Density of states near the Fermi level, Poisson's ratio and shear modulus for a set of crystals that contain nickel

This entry covers 12 crystals that contain nickel. Their density of states near the Fermi level, Poisson's ratio and shear modulus were calculated with r2SCAN, using VASP 6.6.1.

```
crystal             DOS within 0.2 eV of the Fermi level (states/eV per atom)  Poisson's ratio  shear modulus (GPa)
Co3NiSi4 (R3)                                                             0.4           0.2854                119.8
FeNi3 (Cu3Au type)                                                        0.6           0.2883                104.2
AlNi3 (Cu3Au type)                                                        0.6           0.2870                 99.8
Al3Ni5 (Cmmm)                                                             0.5           0.2992                 86.7
TiAlNi2 (Heusler)                                                         0.8           0.3208                 73.7
AlNi (R-3m)                                                               0.4           0.3097                 69.8
MgNi2Sn (Heusler)                                                         0.5           0.3151                 54.8
NiSi (P2_13)                                                              0.3           0.3949                 45.8
Mg3Ni (Cu3Au type)                                                        0.4           0.2822                 31.9
NiSi (P4/mmm)                                                             0.4           0.4330                 28.3
NiGe (CsCl type)                                                          0.4           0.4683                  9.9
Ni2AgGe (Heusler)                                                         0.6           0.4718                  9.7
```

Crystals with a higher Poisson's ratio mostly have a lower shear modulus. The tendency has exceptions. Al3Ni5 and Mg3Ni do not fit the tendency. The Poisson's ratio is 0.2992 for Al3Ni5 and 0.2822 for Mg3Ni. The shear modulus is 86.7 GPa for Al3Ni5 and 31.9 GPa for Mg3Ni, so the shear modulus of Al3Ni5 is higher. AlNi3 and Mg3Ni are close in Poisson's ratio: 0.2870 and 0.2822. In shear modulus they are far apart: 99.8 GPa and 31.9 GPa. Co3NiSi4 has the highest shear modulus in the table, at 119.8 GPa. Ni2AgGe has the lowest, at 9.7 GPa.